### A table of band gaps for crystals of space group C2

I calculated the band gaps of 16 crystals of space group C2 with SCAN. The program used was VASP 6.6.1. The results are collected in the table. A relaxation with PBEsol was done first. The calculations here use the resulting structures. The calculations did not produce the mean atomic mass. It was worked out from the formula.

| crystal | band gap (eV) | mean atomic mass (u) |
|---|---|---|
| LiAgP2Te6 | 0.000 | 94.2 |
| HfW2O6 | 0.423 | 71.4 |
| Si3Pb3N8 | 0.000 | 58.4 |
| HfSi3Pb2N8 | 0.317 | 56.4 |
| Hf3Si3N8 | 2.137 | 52.3 |
| ZrHfTi4N6 | 0.000 | 45.4 |
| Ti2Cr6CN3 | 0.000 | 38.5 |
| Ti7CrCN3 | 0.000 | 36.8 |
| SnSiO4 | 3.566 | 35.1 |
| ZrTiO4 | 2.961 | 33.8 |
| BaSrC4S4N4 | 4.141 | 32.7 |
| TiGe2O6 | 4.530 | 32.1 |
| Si2SnO6 | 3.882 | 30.1 |
| Ti2GeO6 | 4.209 | 29.4 |
| YScSi2O7 | 5.367 | 27.5 |
| SiGeO4 | 4.625 | 27.5 |

I split the table into two groups. The 8 crystals that contain oxygen have a mean band gap of 3.695 eV. For the rest, the mean is 0.824 eV. The band gap and the mean atomic mass seem to move in opposite directions. There may be exceptions to this. Comparing HfW2O6 and ZrHfTi4N6 shows an exception. The band gap is larger for HfW2O6 (0.423 eV) than for ZrHfTi4N6 (0.000 eV). The mean atomic mass, however, is higher for HfW2O6 (71.4 u) than for ZrHfTi4N6 (45.4 u).